# Maximum shift of a host atom and gap between filled and empty levels across point defects in crystals that contain aluminium, calculated values

For 8 point defects in crystals that contain aluminium I calculated the maximum shift of a host atom and gap between filled and empty levels with PBEsol in CP2K 2026.2. The results are in the table that follows.

```json
[
  {"crystal": "LiAlBr4", "crystal structure": "Cmmm", "defect": "Li vacancy, cell of 47 atoms", "max. shift of a host atom (Å)": 0.15, "gap between filled and empty levels (eV)": 0.000},
  {"crystal": "AlInP2", "crystal structure": "P-4m2", "defect": "P vacancy (next to 4 In), −1% biaxial strain in the (001) plane, cell of 31 atoms", "max. shift of a host atom (Å)": 0.25, "gap between filled and empty levels (eV)": 0.000},
  {"crystal": "Al2SbAs", "crystal structure": "P3m1", "defect": "Sb vacancy, cell of 35 atoms", "max. shift of a host atom (Å)": 0.85, "gap between filled and empty levels (eV)": 0.000},
  {"crystal": "Al6GaAs6P", "crystal structure": "Cm", "defect": "Al vacancy (site 6 of 6), cell of 27 atoms", "max. shift of a host atom (Å)": 0.30, "gap between filled and empty levels (eV)": 0.000},
  {"crystal": "Al3Ga2InAs6", "crystal structure": "Cm", "defect": "In-on-Al antisite (site 3 of 3), cell of 24 atoms", "max. shift of a host atom (Å)": 0.16, "gap between filled and empty levels (eV)": 0.529},
  {"crystal": "AlInO3", "crystal structure": "P6_3/mmc", "defect": "O vacancy (4-fold site), cell of 39 atoms", "max. shift of a host atom (Å)": 0.18, "gap between filled and empty levels (eV)": 0.794},
  {"crystal": "Al2GaAs3", "crystal structure": "I-4m2", "defect": "Al-on-Ga antisite, cell of 30 atoms", "max. shift of a host atom (Å)": 0.00, "gap between filled and empty levels (eV)": 1.226},
  {"crystal": "Al2GaInN4", "crystal structure": "I-4", "defect": "Ga-on-In antisite, cell of 32 atoms", "max. shift of a host atom (Å)": 0.14, "gap between filled and empty levels (eV)": 2.040}
]
```

No crystal in the table exceeds the Sb vacancy in Al2SbAs in maximum shift of a host atom (0.85 Å), and none falls below the Al-on-Ga antisite in Al2GaAs3 (0.00 Å). Gap between filled and empty levels and maximum shift of a host atom broadly move in opposite directions. Most crystals with a larger gap between filled and empty levels have a smaller maximum shift of a host atom. Not every crystal fits. Compared with the Li vacancy in LiAlBr4, the O vacancy in AlInO3 has a larger gap between filled and empty levels (0.794 eV versus 0.000 eV) but a larger maximum shift of a host atom (0.18 Å versus 0.15 Å).